Results for point defects in crystals that contain zinc: substitution energy, distance to the site's neighbours and change in volume per atom

Below are calculated values of substitution energy, distance to the site's neighbours and change in volume per atom for 9 point defects in crystals that contain zinc. All calculations used PBEsol in the unnamed plane-wave code.

```json
[
  {"crystal": "Zn3Pt3Ge2", "crystal structure": "Pm", "defect": "Mg-doped, cell of 32 atoms", "substitution energy (eV)": -0.55, "mean distance to neighbours (Å)": 2.6934, "change in volume (%)": 0.000},
  {"crystal": "ZnTe", "crystal structure": "wurtzite", "defect": "Sc-doped, cell of 36 atoms", "substitution energy (eV)": -0.15, "mean distance to neighbours (Å)": 2.7873, "change in volume (%)": 2.083},
  {"crystal": "ZnAg2GeTe4", "crystal structure": "I-4", "defect": "Si-doped, cell of 32 atoms", "substitution energy (eV)": -0.06, "mean distance to neighbours (Å)": 2.5474, "change in volume (%)": -0.596},
  {"crystal": "ZrZn2", "crystal structure": "cubic Laves", "defect": "Cd-doped, cell of 24 atoms", "substitution energy (eV)": 0.57, "mean distance to neighbours (Å)": 2.6438, "change in volume (%)": 1.793},
  {"crystal": "ZnHgS2", "crystal structure": "P6_3mc", "defect": "Br-doped, cell of 32 atoms", "substitution energy (eV)": 0.71, "mean distance to neighbours (Å)": 2.7921, "change in volume (%)": 3.188},
  {"crystal": "Zn2Cd2HgS5", "crystal structure": "R3m", "defect": "Cu-doped, cell of 40 atoms", "substitution energy (eV)": 1.74, "mean distance to neighbours (Å)": 2.3265, "change in volume (%)": -0.756},
  {"crystal": "ZnGa2S4", "crystal structure": "P-42m", "defect": "As-doped, cell of 28 atoms", "substitution energy (eV)": 2.06, "mean distance to neighbours (Å)": 2.4108, "change in volume (%)": 1.321},
  {"crystal": "MgZnO2", "crystal structure": "P4/mmm", "defect": "In-doped, cell of 32 atoms", "substitution energy (eV)": 4.38, "mean distance to neighbours (Å)": 2.1951, "change in volume (%)": 4.039},
  {"crystal": "Zn4SiSnO8", "crystal structure": "F-43m", "defect": "N-doped, cell of 56 atoms", "substitution energy (eV)": 4.47, "mean distance to neighbours (Å)": 1.7809, "change in volume (%)": 0.009}
]
```

Most crystals with a higher substitution energy show a smaller distance to the site's neighbours. Compare Br-doped ZnHgS2 and Mg-doped Zn3Pt3Ge2. The substitution energy is 0.71 eV for Br-doped ZnHgS2 and -0.55 eV for Mg-doped Zn3Pt3Ge2, and the distance to the site's neighbours is 2.7921 Å for Br-doped ZnHgS2 and 2.6934 Å for Mg-doped Zn3Pt3Ge2. The crystal with the higher substitution energy thus has the larger distance to the site's neighbours, against the tendency. The substitution energy is highest for N-doped Zn4SiSnO8, at 4.47 eV, and lowest for Mg-doped Zn3Pt3Ge2, at -0.55 eV. Conventions: neutral defects, atoms exchanged with the pure elements.